# Calculated elastic constant C11 and volume per atom of crystals that contain titanium

Below are 17 crystals that contain titanium with their elastic constant C11 and volume per atom. The values come from calculations with MACE-MPA-0, run in MACE 0.3.16.

\begin{tabular}{lrr}
\hline
crystal & C11 (GPa) & volume per atom (Å³) \\
\hline
Cs4TiSnI12 (R-3m) & 12.6 & 47.5 \\
Zr2HfTiSe8 (I-42m) & 98.0 & 24.0 \\
Ti2GaCuSe6 (R3) & 48.0 & 21.1 \\
MgTi (CsCl type) & 64.0 & 19.2 \\
TiAl3 (I4/mmm) & 199.5 & 15.6 \\
Ti2AlB (P6\_3/mmc) & 158.1 & 14.6 \\
Ti4FeCoIr2 (R-3m) & 277.6 & 14.3 \\
TiFeNiPt (P4mm) & 183.1 & 13.7 \\
TiTaAl3Co3 (R-3m) & 252.8 & 13.6 \\
TiTaPb2O6 (P4/mmm) & 278.4 & 13.3 \\
Ti2MnAl2FeCu2 (P-4m2) & 226.8 & 13.2 \\
TiAl3Co3W (R-3m) & 277.9 & 13.2 \\
LuTiTeO6 (P312) & 250.4 & 12.7 \\
TiNi4PbO8 (F-43m) & 190.4 & 11.3 \\
Zr4Ti2NbN7 (R-3m) & 420.5 & 11.3 \\
TiNb4VN6 (P3m1) & 419.8 & 10.4 \\
TiNbO4 (R-3m) & 316.5 & 10.2 \\
\hline
\end{tabular}

- A higher elastic constant C11 goes with a smaller volume per atom in most cases here.
- Not every pair fits. For Ti4FeCoIr2 the elastic constant C11 is 277.6 GPa, for TiNi4PbO8 it is 190.4 GPa, so Ti4FeCoIr2 has the higher elastic constant C11. Its volume per atom, 14.3 Å³, is still larger than that of TiNi4PbO8, 11.3 Å³.
- TiTaPb2O6 and LuTiTeO6 likewise do not follow the tendency. With 278.4 GPa, the elastic constant C11 of TiTaPb2O6 is higher than the 250.4 GPa of LuTiTeO6. Its volume per atom of 13.3 Å³ is nonetheless larger than 12.7 Å³.
- Averaged over the 3 crystals that contain niobium, the elastic constant C11 is 385.6 GPa. For the others it is 179.8 GPa.